### Calculated mean nearest-neighbour distance and shear modulus for crystals that contain gallium

Here are calculated mean nearest-neighbour distance and shear modulus for 9 crystals that contain gallium. The calculations were done with PET-MAD-S 1.6+D3(BJ) in UPET 0.3.1.

\begin{tabular}{lrr}
\hline
crystal & mean nearest-neighbour distance (Å) & shear modulus (GPa) \\
\hline
YAlGaN3 (Cc) & 1.95 & 75 \\
Y4AlGa3N8 (Pm) & 2.01 & 33 \\
YSc2GaN4 (R3m) & 2.23 & 114 \\
GaInS2 (Pm) & 2.37 & 20 \\
AlGa3In2AsP5 (P1) & 2.39 & 41 \\
Al2GaIn2As5 (Pm) & 2.48 & 33 \\
Ga4Tl4Se7S (Pm) & 2.51 & 17 \\
GaInTeSe (P3m1) & 2.63 & 16 \\
GaInHgTe4 (Aem2) & 2.69 & 17 \\
\hline
\end{tabular}

On the whole, shear modulus falls as mean nearest-neighbour distance rises in this table, with some exceptions. One case against the trend: for AlGa3In2AsP5 the mean nearest-neighbour distance is 2.39 Å and the shear modulus is 41 GPa, for Y4AlGa3N8 the mean nearest-neighbour distance is 2.01 Å and the shear modulus is 33 GPa. The larger mean nearest-neighbour distance here comes with the higher shear modulus. The largest mean nearest-neighbour distance in the table belongs to GaInHgTe4 (2.69 Å), the smallest to YAlGaN3 (1.95 Å).